This exercise uses 11 crystals that contain carbon. Their densities of states near the Fermi level come from calculations with PBE in SIESTA 5.4.2. All structures were first relaxed. This was done with r2SCAN. The mean atomic mass is not a calculated result. It follows from the formula.

| crystal | mean atomic mass (u) | DOS within 0.2 eV of the Fermi level (states/eV per atom) |
|---|---|---|
| Y3PbC (Pm-3m) | 97.19 | 0.46 |
| NbSiC2 (P6_3mc) | 36.25 | 0.44 |
| GePb2C (Cm) | 124.76 | 0.16 |
| Si3Ge2SnC2 (Pm) | 46.53 | 0.05 |
| SiC (NiAs type) | 20.05 | 0.10 |
| IrC (Pnma) | 102.12 | 0.28 |
| Hf3Nb3C4 (P3m1) | 86.22 | 0.49 |
| Zr3Hf3C4 (P3m1) | 85.72 | 0.22 |
| WSiC2 (P3m1) | 58.99 | 0.35 |
| Hf3V3C4 (P3m1) | 73.63 | 0.47 |
| V2AlC (P6_3/mmc) | 35.22 | 0.56 |

The density of states near the Fermi level ranges from 0.05 states/eV per atom for Si3Ge2SnC2 to 0.56 states/eV per atom for V2AlC. There is no clear connection between the density of states near the Fermi level and the mean atomic mass in these data.